# On the substitution energy, distance to the site's neighbours and change in volume per atom of point defects in crystals that contain gold

For 8 point defects in crystals that contain gold we list here the substitution energy, distance to the site's neighbours and change in volume per atom, which were obtained from calculations with PET-MAD-S 1.6, carried out in UPET.

```
crystal   crystal structure                                                               defect  substitution energy (eV)  mean distance to neighbours (Å)  change in volume (%)
Ag6Au7                 R-3m                                           Pb-doped, cell of 52 atoms                     −0.13                             3.30                  0.89
LaAu                   Cmcm  Ag-doped, −0.5% biaxial strain in the (001) plane, cell of 24 atoms                      1.22                             3.17                  0.23
AuPtSn4                R-3m                                           Ga-doped, cell of 24 atoms                     −0.18                             3.04                 −1.48
Au                      hcp                                           Pt-doped, cell of 36 atoms                      0.10                             2.91                 −0.48
AgAu3                I4/mmm                                           Li-doped, cell of 32 atoms                     −1.21                             2.88                 −0.82
Li2CdAu             Heusler                                           Ga-doped, cell of 32 atoms                      0.06                             2.67                 −1.11
Cu3AuSn4               P2/m                                           Al-doped, cell of 32 atoms                     −0.04                             2.65                 −1.20
In2Au          antifluorite                                           Si-doped, cell of 24 atoms                      0.98                             2.64                 −1.59
```

In this table the distance to the site's neighbours does not follow the substitution energy in any evident manner. The substitution energies range from −1.21 eV for Li-doped AgAu3 up to 1.22 eV for Ag-doped LaAu.

Throughout, the defects carry no charge, and their energies are referred to the pure elements as the source and sink of atoms.